The table below lists 7 crystals of space group Immm that contain selenium. For each crystal it gives the lattice parameter b, density, lattice parameter a and band gap. All values were calculated with PBEsol in SIESTA 5.4.2.

| crystal | b (Å) | density (g/cm³) | a (Å) | band gap (eV) |
|---|---|---|---|---|
| In2Se3 | 5.710 | 5.898 | 3.90 | 0.000 |
| HgPb2TeSe2 | 6.064 | 8.821 | 4.35 | 0.000 |
| MgPb2TeSe2 | 6.076 | 7.197 | 4.26 | 0.217 |
| Li2PdSe2 | 4.959 | 4.431 | 3.71 | 0.239 |
| Pb3Se2S | 6.075 | 8.034 | 4.29 | 0.305 |
| Rb2PtSe2 | 7.446 | 6.154 | 3.79 | 0.838 |
| Lu2Se3 | 5.533 | 7.390 | 3.93 | 0.935 |

Let us start with the density. HgPb2TeSe2 has the highest density in the table, at 8.821 g/cm³. Li2PdSe2 has the lowest, at 4.431 g/cm³. The density and the lattice parameter a tend to move together. Where the density is higher, the lattice parameter a is usually larger too. A few crystals may not follow this.

Here is one exception. The density of Rb2PtSe2 is 6.154 g/cm³, and that of In2Se3 is 5.898 g/cm³. So Rb2PtSe2 has the higher density. But the lattice parameter a of Rb2PtSe2 is smaller: 3.79 Å, compared with 3.90 Å for In2Se3. Let us compare averages. The 3 crystals that contain lead have a mean density of 8.017 g/cm³. The rest have a mean density of 5.968 g/cm³.